Here are 7 crystals that contain sulfur. The columns show band gap and effective electron mass. These are calculated values. The method is mBJ, and the program is VASP. Before these calculations, the structures were relaxed. The method for that step was HSE06. The mean atomic mass comes straight from the chemical formula. It is not part of the calculations.

```
crystal         structure  band gap (eV)  mean atomic mass (u)  electron mass (mₑ)
LiAl2AgS4             I-4            3.8                    37                0.34
GeSnS4                I-4            3.2                    53                0.67
Mg4GaInAg2S8         Amm2            3.0                    47                0.33
CdS           zinc blende            2.6                    72                0.25
SnSeS          I2_12_12_1            2.5                    77                0.52
SnSeS                  Pc            2.5                    77                0.53
Cd6SeS5             P-62m            1.9                    76                0.17
```

The top value of the band gap belongs to LiAl2AgS4: 3.8 eV. The bottom value belongs to Cd6SeS5: 1.9 eV. Compare the band gap with the mean atomic mass. Crystals with a larger band gap mostly have a lower mean atomic mass. This is a tendency, not a rule. An exception is SnSeS (I2_12_12_1) compared with Cd6SeS5. Its band gap is larger: 2.5 eV versus 1.9 eV. Its mean atomic mass is higher: 77 u versus 76 u.